### Results for sheets that contain tellurium: minimum direct gap, ionisation energy and electron affinity

The following table holds 12 sheets that contain tellurium together with their minimum direct gap, ionisation energy and electron affinity, all calculated by me with LDA in GPAW 26.7.0. The geometries come from a prior relaxation with rev-vdW-DF2.

| crystal | form | minimum direct gap (eV) | ionisation energy (eV) | electron affinity (eV) |
|---|---|---|---|---|
| PbBi2Te4 | single layer | 1.188 | 5.612 | 4.7 |
| Ge2Bi3SbTe8 | single layer | 0.990 | 5.359 | 4.5 |
| GeBi2Te4 | parallel, Te over Bi | 0.673 | 5.176 | 4.5 |
| MoTe2 | parallel, Te over Te | 1.039 | 5.074 | 4.0 |
| WTe2 | turned 180°, Te over W | 1.038 | 4.912 | 3.9 |
| GeSnBi4Te8 | 2 layers | 0.553 | 4.909 | 4.4 |
| GeSnTeSe | 4 layers | 0.600 | 4.901 | 4.3 |
| Ge4TeSe3 | single layer | 0.989 | 4.701 | 3.7 |
| GeSnTe2 | single layer | 0.773 | 4.679 | 3.9 |
| SnTe | single layer | 0.854 | 4.562 | 4.0 |
| Sn4TeSe2S | 2 layers | 0.521 | 4.360 | 4.0 |
| Sn2TeSe | single layer | 0.474 | 4.231 | 3.8 |

Crystals with a higher ionisation energy mostly have a larger minimum direct gap as well. The tendency does not hold for GeSnBi4Te8 and SnTe: although the ionisation energy of GeSnBi4Te8 (4.909 eV) is higher than that of SnTe (4.562 eV), the minimum direct gap of GeSnBi4Te8 (0.553 eV) is smaller than that of SnTe (0.854 eV). Comparing GeBi2Te4 with Ge4TeSe3 gives another exception: although GeBi2Te4 has the higher ionisation energy, 5.176 eV against 4.701 eV, its minimum direct gap (0.673 eV) is smaller than that of Ge4TeSe3 (0.989 eV). The minimum direct gap ranges from 0.474 eV for Sn2TeSe up to 1.188 eV for PbBi2Te4.